Computed surface energy and mean nearest-neighbour distance for a set of films with (11-20) faces

Calculations with PET-OMAD-S in UPET 0.3.1 gave the surface energy and mean nearest-neighbour distance of the 12 films with (11-20) faces shown below.

```json
[
  {"crystal": "ZnCdTe2(11-20)", "crystal structure": "P3m1", "film": "4.4 Å", "surface energy (J/m²)": 0.217, "mean nearest-neighbour distance (Å)": 2.62},
  {"crystal": "BiSb3(11-20)", "crystal structure": "R3m", "film": "4.4 Å", "surface energy (J/m²)": 0.290, "mean nearest-neighbour distance (Å)": 2.89},
  {"crystal": "LiSbTe2(11-20)", "crystal structure": "R-3m", "film": "8.5 Å", "surface energy (J/m²)": 0.299, "mean nearest-neighbour distance (Å)": 2.78},
  {"crystal": "MgCdSe2(11-20)", "crystal structure": "P3m1", "film": "10.7 Å", "surface energy (J/m²)": 0.372, "mean nearest-neighbour distance (Å)": 2.56},
  {"crystal": "GaAs(11-20)", "crystal structure": "wurtzite", "film": "4.0 Å", "surface energy (J/m²)": 0.534, "mean nearest-neighbour distance (Å)": 2.40},
  {"crystal": "Al2Ga3As5(11-20)", "crystal structure": "R3m", "film": "4.1 Å", "surface energy (J/m²)": 0.604, "mean nearest-neighbour distance (Å)": 2.41},
  {"crystal": "MgS2(11-20)", "crystal structure": "R-3m", "film": "5.9 Å", "surface energy (J/m²)": 0.665, "mean nearest-neighbour distance (Å)": 2.22},
  {"crystal": "AlGa2AsP2(11-20)", "crystal structure": "P3m1", "film": "5.9 Å", "surface energy (J/m²)": 0.859, "mean nearest-neighbour distance (Å)": 2.35},
  {"crystal": "Al3CuPt(11-20)", "crystal structure": "P3m1", "film": "4.2 Å", "surface energy (J/m²)": 1.349, "mean nearest-neighbour distance (Å)": 2.51},
  {"crystal": "HfMoN2(11-20)", "crystal structure": "P-6m2", "film": "3.6 Å", "surface energy (J/m²)": 1.490, "mean nearest-neighbour distance (Å)": 2.02},
  {"crystal": "ScVNO(11-20)", "crystal structure": "R3m", "film": "9.0 Å", "surface energy (J/m²)": 1.924, "mean nearest-neighbour distance (Å)": 2.00},
  {"crystal": "ZrTaN2(11-20)", "crystal structure": "P-6m2", "film": "4.6 Å", "surface energy (J/m²)": 2.534, "mean nearest-neighbour distance (Å)": 2.04}
]
```

The mean nearest-neighbour distance and the surface energy broadly move in opposite directions across the table. The trend does not hold for Al3CuPt(11-20) against GaAs(11-20). Although Al3CuPt(11-20) has a larger mean nearest-neighbour distance, 2.51 Å compared with 2.40 Å, its surface energy of 1.349 J/m² is higher than the 0.534 J/m² of GaAs(11-20). The mean nearest-neighbour distance ranges from 2.00 Å for ScVNO(11-20) to 2.89 Å for BiSb3(11-20). With almost equal mean nearest-neighbour distances, 2.02 Å for HfMoN2(11-20) and 2.04 Å for ZrTaN2(11-20), the two crystals still differ markedly in surface energy: 1.490 J/m² against 2.534 J/m².